Computed maximum atomic spin moments of selected crystals that contain tantalum

The table lists the maximum atomic spin moments of 13 crystals that contain tantalum, calculated with PBEsol in VASP 6.6.1. Mean atomic mass: from the formula, not computed.

```
crystal       structure  mean atomic mass (u)  max. spin moment of an atom (μB)
Ta3Nb3Fe7           R3m                    93                             1.275
TiTa2NbO8           P-1                    53                             0.090
Ti4Ta2CrAlC4      P-3m1                    57                             2.444
TaGaCu4O8         I-4m2                    45                             0.562
Ta6Fe7             R-3m                   114                             1.302
HfTaRu2O8          C2/m                    57                             0.454
HfTi2TaO8          Cmm2                    49                             0.451
Ta3FeS6          P6_322                    79                             0.413
Ta3NbCo8           P3m1                    92                             0.073
HfTiTa2O8          C222                    60                             0.861
Ta2CrC3            C2/m                    75                             1.892
Ta2NbVO8           Imm2                    53                             1.951
Ta2NbMnO8          Imm2                    53                             4.166
```

The largest maximum atomic spin moment belongs to Ta2NbMnO8, at 4.166 μB. The smallest maximum atomic spin moment belongs to Ta3NbCo8, at 0.073 μB. In this set, the maximum atomic spin moment is no guide to the mean atomic mass.